Band gap and ionisation energy for a set of films that contain aluminium

Calculated band gap and ionisation energy are tabulated for 12 films that contain aluminium. Calculations were done with vdW-DF in SIESTA. The geometries used here come from an earlier relaxation with PBEsol.

| crystal | crystal structure | film | band gap (eV) | ionisation energy (eV) |
|---|---|---|---|---|
| MgAlGaO4(11-20) | R3m | 7.9 Å | 2.583 | 5.848 |
| GaAlN2(11-20) | P3m1 | 6.3 Å | 2.372 | 5.876 |
| AlGaO3(11-20) | R3c | 7.3 Å | 2.319 | 7.154 |
| AlInO3(11-20) | R3c | 7.7 Å | 1.872 | 6.662 |
| Al3GaS6(010) | Cm | 3.6 Å | 1.677 | 5.524 |
| ScAlGaN3(110) | I4mm | 8.6 Å | 1.659 | 4.109 |
| GaAlP2(11-20) | – | 8 Å, P at the surface | 1.447 | 5.630 |
| AlGaAsP(11-20) | – | 8 Å, As at the surface | 1.224 | 5.276 |
| AlGaSe3(010) | Cm | 5.7 Å | 0.986 | 5.272 |
| Sc2AlN3(10-10) | P-3m1 | 10.7 Å | 0.953 | 3.774 |
| Al2CdSnSb4(010) | Cm | 9.0 Å | 0.401 | 4.653 |
| AlGaPN(11-20) | – | 8 Å, N at the surface | 0.218 | 4.963 |

- The largest band gap is found for MgAlGaO4(11-20) (2.583 eV), the smallest for AlGaPN(11-20) (0.218 eV).
- A tendency is seen: as the band gap rises, the ionisation energy mostly rises with it.
- Compare ScAlGaN3(110) (band gap 1.659 eV, ionisation energy 4.109 eV) with AlGaSe3(010) (band gap 0.986 eV, ionisation energy 5.272 eV). ScAlGaN3(110) has the larger band gap, yet the lower ionisation energy.
- The 3 crystals that contain oxygen have a mean band gap of 2.258 eV, the others a mean of 1.215 eV.
- With almost equal band gap, 1.677 eV for Al3GaS6(010) and 1.659 eV for ScAlGaN3(110), the two still differ clearly in ionisation energy (5.524 eV and 4.109 eV).